## Computed mean nearest-neighbour distance, longitudinal speed of sound and Debye temperature: crystals that contain oxygen

Using MACE with MACE-MPA-0+D3(BJ), we computed mean nearest-neighbour distance, longitudinal speed of sound and Debye temperature for 17 crystals that contain oxygen. The values follow.

```
crystal,structure,mean nearest-neighbour distance (Å),longitudinal speed of sound (km/s),elastic Debye temperature (K)
Si2CO6,C2,1.4926,8.04,736
NaCa2LiSi2H2O8,P1,1.6130,7.12,603
SrCaLi8B4O12,P2/m,1.6458,6.96,550
Hf4Si3GeO16,P-43m,1.7017,6.29,282
Sr3Si6N2O12,P-3,1.7670,5.89,468
ZnCdSiO4,I2_12_12_1,1.7763,5.24,325
HfIn4Si2GeO14,Cm,1.8045,5.52,400
HfGeN2O,Cm,1.8496,4.72,349
Zn4SiSnO8,F-43m,1.8943,6.29,429
VGaO4,Cmmm,1.9006,7.75,631
MgZnGe2O6,R3,1.9092,7.10,586
HfGeO4,Pmn2_1,1.9504,6.57,537
Zn2GaIn3O8,R-3m,2.0538,5.94,440
Y2GaInO6,R3,2.0923,6.33,453
ZnO,rock salt,2.1510,6.57,511
ZrHf3O8,R-3m,2.1827,6.43,503
Pb4BiSb3O14,R-3m,2.2193,4.94,355
```

The longitudinal speed of sound and the mean nearest-neighbour distance show no clear relation in this table. Pb4BiSb3O14 shows the largest mean nearest-neighbour distance here (2.2193 Å), while Si2CO6 shows the smallest (1.4926 Å). Some of these crystals exist only on paper, and calculations of this kind do not show which can be made.